Computed work function and density of states near the Fermi level of films that contain lead

For 9 films that contain lead, the work function and density of states near the Fermi level were obtained from PBEsol calculations carried out in VASP 6.6.1, and the results are compiled below.

```
crystal         crystal structure                     film  work function (eV)  DOS within 0.2 eV of the Fermi level (states/eV per atom)
Si2Ge3Pb(010)                Imm2                   18.3 Å                 4.7                                                        0.2
In2PbTe3(110)                   –  13 Å, Pb at the surface                 4.1                                                        0.3
PbBi(010)                  P2_1/m                    9.0 Å                 4.0                                                        0.4
PtPb4(101)                 P4/nbm                    4.4 Å                 3.9                                                        0.5
CdPb(11-20)                  R-3m                    8.5 Å                 3.9                                                        0.6
RhPb2(101)                 I4/mcm                    8.8 Å                 4.1                                                        0.6
NaPb(110)                  P4/mmm                    7.1 Å                 3.2                                                        0.7
Th2Sn3Pb3(111)                  –  11 Å, Sn at the surface                 3.9                                                        0.8
Sc4CdPb(11-20)              P-6m2                    7.5 Å                 3.8                                                        1.6
```

Among the crystals listed, Si2Ge3Pb(010) exhibits the largest work function, at 4.7 eV, while NaPb(110) exhibits the smallest, at 3.2 eV. A broad inverse correlation between work function and density of states near the Fermi level is observed, with a larger work function mostly going together with a lower density of states near the Fermi level. This tendency is not followed by RhPb2(101) and PbBi(010). Although the work function of RhPb2(101) is larger (4.1 eV against 4.0 eV), its density of states near the Fermi level of 0.6 states/eV per atom is higher than the 0.4 states/eV per atom of PbBi(010).